The mean nearest-neighbour distance, density, formation energy and effective hole mass of crystals that contain zirconium

We calculated the mean nearest-neighbour distance, density, formation energy and effective hole mass of 6 crystals that contain zirconium with PBEsol in GPAW. The table reports the results.

```
crystal	structure	mean nearest-neighbour distance (Å)	density (g/cm³)	formation energy (eV/atom)	hole mass (mₑ)
ZrTiPb2O6	P4mm	2.035	7.991	-2.45	0.52
BaZr2PbO6	Pmm2	2.161	7.146	-2.96	0.69
BaZrTiSnO6	F-43m	2.155	6.167	-2.81	0.81
ZrO2	Pca2_1	2.060	6.120	-3.54	1.93
SrZrAl2O6	P4/mmm	1.982	5.437	-3.00	0.79
ZrO2	rutile	2.093	5.399	-3.48	1.94
```

Crystals with a larger effective hole mass tend to have a lower formation energy. One exception is BaZrTiSnO6. Its effective hole mass of 0.81 mₑ exceeds the 0.69 mₑ of BaZr2PbO6, but its formation energy (-2.81 eV/atom) is higher than that of BaZr2PbO6 (-2.96 eV/atom).